The table lists the density, elastic constant C44 and shear modulus of 7 crystals that contain palladium, calculated with SevenNet-0 in SevenNet.

```
crystal   structure  density (g/cm³)  C44 (GPa)  shear modulus (GPa)
FeCo2Pd        P4mm              9.4      94.94                56.19
Al2PdRu      P4/mmm              7.8      58.99                49.49
Co3NiPd4       R-3m             10.2      52.81                57.88
HfPd5         F-43m             11.9      38.15                31.76
Fe2CoPd       P-6m2              8.6      35.68                34.49
ZnPd3O4       Pm-3n              7.8       7.59                16.07
PdPtTe2       P-3m1             10.3       7.11                 8.38
```

In this set, elastic constant C44 and density do not appear to be related in any clear way.